### Table of outward shift of the neighbours and defect formation energy for point defects in crystals that contain vanadium

We calculated the outward shift of the neighbours and defect formation energy of 7 point defects in crystals that contain vanadium with PBE, using VASP 6.6.1, and collected the results in this table.

```
crystal     crystal structure                                     defect  mean outward shift of neighbours (Å)  defect formation energy (eV)
V3Si                    Pm-3n         V-on-Si antisite, cell of 32 atoms                                 0.013                         2.219
ScVB4                    Pmmm  B vacancy (site 2 of 2), cell of 23 atoms                                 0.121                         3.008
VMoN2                   P-3m1         V-on-Mo antisite, cell of 36 atoms                                -0.036                        -1.206
VTlC2                     R3m               Tl vacancy, cell of 27 atoms                                 0.087                         2.529
HfVO4                  Pmn2_1         Hf-on-V antisite, cell of 24 atoms                                 0.094                        -3.439
BaNb2V2O11               R-3m                V vacancy, cell of 31 atoms                                 0.320                        15.226
Li3VO4                 Pmn2_1  O vacancy (site 3 of 3), cell of 31 atoms                                 0.210                         5.508
```

On the whole, a higher defect formation energy goes along with a larger outward shift of the neighbours in this table. Compare the V-on-Si antisite in V3Si with the Hf-on-V antisite in HfVO4. Although the defect formation energy of the V-on-Si antisite in V3Si is higher (2.219 eV against -3.439 eV), its outward shift of the neighbours is smaller, at 0.013 Å against 0.094 Å. The highest defect formation energy in the table belongs to the V vacancy in BaNb2V2O11, at 15.226 eV, and the lowest defect formation energy belongs to the Hf-on-V antisite in HfVO4, at -3.439 eV. Each defect is neutral, and its energy assumes atoms are exchanged with the pure elements.